### Calculated mean nearest-neighbour distance, density and formation energy for a set of crystals that contain oxygen

The mean nearest-neighbour distance, density and formation energy of 11 crystals that contain oxygen were determined by SevenNet-l3i5+D3(BJ) calculations in SevenNet and are presented below. The mean atomic mass is fixed by the chemical formula and therefore does not depend on the calculations.

| crystal | structure | mean nearest-neighbour distance (Å) | density (g/cm³) | formation energy (eV/atom) | mean atomic mass (u) |
|---|---|---|---|---|---|
| La2O3 | P-3m1 | 2.428 | 6.7 | -3.523 | 65 |
| K2AgAuO4 | P-1 | 2.173 | 5.9 | -0.689 | 56 |
| Ca4PdO6 | R-3c | 2.168 | 4.3 | -2.406 | 33 |
| K3NaTa2Nb2O12 | P-4m2 | 2.137 | 5.6 | -2.602 | 44 |
| BaSrTi2O6 | R3m | 2.068 | 5.5 | -3.202 | 42 |
| LiTaO3 | P4/mbm | 2.057 | 6.9 | -2.654 | 47 |
| LaYAl2O6 | P4/mmm | 2.017 | 6.0 | -3.367 | 38 |
| ScAlO3 | R3m | 1.915 | 3.8 | -3.326 | 24 |
| AlAgO2 | Pna2_1 | 1.912 | 5.4 | -1.909 | 42 |
| SiCO4 | C222_1 | 1.429 | 2.8 | -1.834 | 17 |
| AgSbH4O4 | P2/m | 1.258 | 4.7 | -0.821 | 30 |

Crystals with a higher density tend to have a higher mean atomic mass. A counterexample is given by LaYAl2O6 and K3NaTa2Nb2O12. With a density of 6.0 g/cm³, LaYAl2O6 exceeds K3NaTa2Nb2O12 (5.6 g/cm³) in this respect, but its mean atomic mass, 38 u, is lower than the 44 u found for K3NaTa2Nb2O12. The atoms of K3NaTa2Nb2O12 are heavier on average than those of LaYAl2O6, yet K3NaTa2Nb2O12 is less dense. The explanation lies in the space they occupy, since the volume per atom of 12.946 Å³ for K3NaTa2Nb2O12 exceeds the 10.477 Å³ of LaYAl2O6. Among the crystals considered, LiTaO3 has the highest density (6.9 g/cm³), while SiCO4 has the lowest (2.8 g/cm³).